I ran PBE calculations in GPAW for 7 films with (110) faces, and the table gives the resulting surface energy and work function.

```
crystal        crystal structure    film  surface energy (J/m²)  work function (eV)
NaAgO(110)          half-Heusler  10.1 Å                  0.156                 3.6
LaIr2As2(110)             P4/nmm   8.7 Å                  0.917                 4.0
YAu(110)               CsCl type   7.6 Å                  0.974                 3.3
TaNbGa6(110)                Cmme   4.6 Å                  1.091                 4.2
Ti2AlGa(110)                Pmmm   9.3 Å                  1.616                 4.3
TiCu(110)                 P4/nmm   4.4 Å                  1.762                 4.2
PtW(110)                  P4/mmm  11.6 Å                  2.630                 4.6
```

On the whole, the work function follows the surface energy: where the surface energy is higher, the work function is usually larger too. Compare YAu(110) with NaAgO(110). The surface energy is 0.974 J/m² for YAu(110) and 0.156 J/m² for NaAgO(110), so it is higher for YAu(110), yet the work function of YAu(110), 3.3 eV, is smaller than the 3.6 eV of NaAgO(110). At the upper end of the surface energy values is PtW(110) with 2.630 J/m². At the lower end is NaAgO(110) with 0.156 J/m².